# Effective hole mass and effective electron mass computed for crystals of two elements

What follows are calculated effective hole mass and effective electron mass for 15 crystals of two elements. I did the calculations in FLEUR at the WC level. All structures had been relaxed with PBEsol first, and I used them as they were. Unlike the other columns, the mean atomic mass needs no calculation. The formula determines it.

| crystal | structure | hole mass (mₑ) | electron mass (mₑ) | mean atomic mass (u) |
|---|---|---|---|---|
| CdTe | zinc blende | 0.132 | 0.05 | 120 |
| CdTe | wurtzite | 0.163 | 0.06 | 120 |
| ZnTe | wurtzite | 0.220 | 0.08 | 96 |
| ZnS | wurtzite | 0.423 | 0.17 | 49 |
| TlBr | CsCl type | 0.307 | 0.17 | 142 |
| SnO2 | rutile | 1.391 | 0.18 | 50 |
| MgSe | zinc blende | 0.491 | 0.19 | 52 |
| MgSe | wurtzite | 0.522 | 0.19 | 52 |
| AlH3 | R-3c | 0.997 | 0.32 | 8 |
| SrTe | rock salt | 0.330 | 0.33 | 108 |
| BP | wurtzite | 0.365 | 0.34 | 21 |
| Zr3N4 | I-43d | 0.717 | 0.35 | 47 |
| CdF2 | fluorite | 2.778 | 0.37 | 50 |
| BN | wurtzite | 0.707 | 0.41 | 12 |
| HfO2 | rutile | 2.096 | 0.71 | 70 |

I see a general trend: a larger effective electron mass usually comes with a larger effective hole mass. An exception I noticed is BP: its effective electron mass of 0.34 mₑ is above the 0.18 mₑ of SnO2, but its effective hole mass, 0.365 mₑ, is smaller than the 1.391 mₑ I get for SnO2. The same happens with SrTe and MgSe (zinc blende). The effective electron mass is 0.33 mₑ for SrTe and 0.19 mₑ for MgSe (zinc blende), so the effective electron mass of SrTe is larger, and still the effective hole mass of SrTe (0.330 mₑ) is smaller than that of MgSe (zinc blende) (0.491 mₑ).